### Calculated gap between filled and empty levels and defect formation energy of oxygen vacancies in crystals that contain oxygen

Calculations with PBEsol in GPAW yield the gap between filled and empty levels and defect formation energy of 9 oxygen vacancies in crystals that contain oxygen, which the table collects.

```
crystal     crystal structure                                                                                      defect  gap between filled and empty levels (eV)  defect formation energy (eV)
ZrO2                   Pca2_1                                                   O vacancy (4-fold site), cell of 23 atoms                                     1.049                         6.014
Mg3ZnO4                  Cmmm  O vacancy (next to 4 Mg and 2 Zn), −1% biaxial strain in the (001) plane, cell of 31 atoms                                     2.458                         5.597
HfGeSn2O8                Immm                                         O vacancy (next to 1 Hf and 2 Sn), cell of 23 atoms                                     0.296                         4.428
MgZn3O4                  P3m1                                                   O vacancy (site 2 of 4), cell of 31 atoms                                     1.109                         4.368
Ta3SbO10                   Pm                                                  O vacancy (site 6 of 10), cell of 27 atoms                                     2.073                         3.895
MgZn2O3                  P31m                                                  O vacancy (next to 4 Zn), cell of 35 atoms                                     2.082                         3.854
MgZn4CdO6                Pmm2                                         O vacancy (next to 1 Cd and 3 Zn), cell of 23 atoms                                     1.036                         3.319
V2NiTe2O10                P-1                                         O vacancy (next to 1 Ni and 2 Te), cell of 29 atoms                                     0.161                         2.769
ZnHgSeSO8                  Pm                                                   O vacancy (site 3 of 6), cell of 23 atoms                                     1.891                         2.557
```

The table shows no clear relation between defect formation energy and gap between filled and empty levels.

The defects carry no charge, and atoms removed or added are exchanged with the pure elements.